# Calculated band gaps across crystals of space group C2/m that contain oxygen

Here we have 8 crystals of space group C2/m that contain oxygen. Their band gaps were computed with PBE, using Quantum ESPRESSO. The formula alone gives the mean atomic mass, so that column does not depend on the calculations.

| crystal | band gap (eV) | mean atomic mass (u) |
|---|---|---|
| LaAlO3 | 2.4 | 42.78 |
| Ti3Bi4O12 | 1.8 | 61.66 |
| Li3Ni2SbO6 | 1.4 | 29.66 |
| MgMnO2 | 1.2 | 27.81 |
| TiTa2NbO8 | 0.0 | 52.56 |
| La2AlRuO6 | 0.0 | 50.19 |
| TiWO4 | 0.0 | 49.28 |
| NbO2 | 0.0 | 41.63 |

Knowing the band gap of a crystal here tells you little about its mean atomic mass.

With PBE, calculated band gaps usually come out below the measured ones.